The table lists the density of states near the Fermi level and net spin moment per atom of 16 films with (11-20) faces, calculated with r2SCAN in VASP 6.6.1. Structural relaxation preceded the calculations and was carried out with PBEsol.

```
crystal,crystal structure,film,DOS within 0.2 eV of the Fermi level (states/eV per atom),net moment per atom (μB)
MnCo(11-20),WC type,6.1 Å,0.9,2.65
MnSb(11-20),NiAs type,8.0 Å,0.4,1.78
Cr2SbTe(11-20),P-6m2,4.0 Å,0.4,1.75
FeNiPt(11-20),P3m1,6.6 Å,0.7,1.42
CaMn2P2(11-20),P-3m1,7.5 Å,0.6,1.19
CoRu(11-20),R-3m,6.4 Å,1.2,1.09
CoNiCu(11-20),P3m1,3.7 Å,0.7,0.92
CrCuSe2(11-20),R3m,7.4 Å,0.2,0.75
NiPt(11-20),WC type,8.0 Å,0.9,0.68
Ta6Cr4C5(11-20),–,"8 Å, Cr at the surface",0.7,0.61
NiPd(11-20),WC type,9.3 Å,0.9,0.60
CrB2(11-20),–,"7 Å, Cr at the surface",0.5,0.39
NiCu(11-20),R-3m,3.7 Å,0.7,0.38
VC(11-20),WC type,9.8 Å,0.6,0.31
Ni3Cu2Ag(11-20),–,"7 Å, Ag at the surface",0.8,0.24
TaVN2(11-20),P-6m2,5.7 Å,0.4,0.19
```

Within the present data, the density of states near the Fermi level gives no clear indication of the net spin moment per atom. The smallest net spin moment per atom in the table is that of TaVN2(11-20) (0.19 μB), and the largest net spin moment per atom is that of MnCo(11-20) (2.65 μB).